# Calculated formation energy and product of resistivity and mean free path for crystals of space group R3m

This table holds calculated values of formation energy and product of resistivity and mean free path for 6 crystals of space group R3m. The calculations used PBE+D3(BJ) and were run in VASP.

```
crystal  formation energy (eV/atom)  resistivity × mean free path (×10⁻¹⁶ Ω m²)
GaSbTe3                       −0.14                                        29.6
VS2                           −0.99                                        24.8
TaSe2                         −0.81                                        17.1
NbSe2                         −0.85                                        15.9
NbS2                          −1.17                                        14.8
InSbTe3                       −0.19                                       101.1
```

The product of resistivity and mean free path spans from 14.8 ×10⁻¹⁶ Ω m² for NbS2 to 101.1 ×10⁻¹⁶ Ω m² for InSbTe3. The product of resistivity and mean free path and the formation energy tend to move together. Where the product of resistivity and mean free path is larger, the formation energy is mostly higher too. VS2 and TaSe2 go against this tendency. VS2 has the larger product of resistivity and mean free path (24.8 ×10⁻¹⁶ Ω m² against 17.1 ×10⁻¹⁶ Ω m²), yet its formation energy, −0.99 eV/atom, is lower than that of TaSe2, −0.81 eV/atom.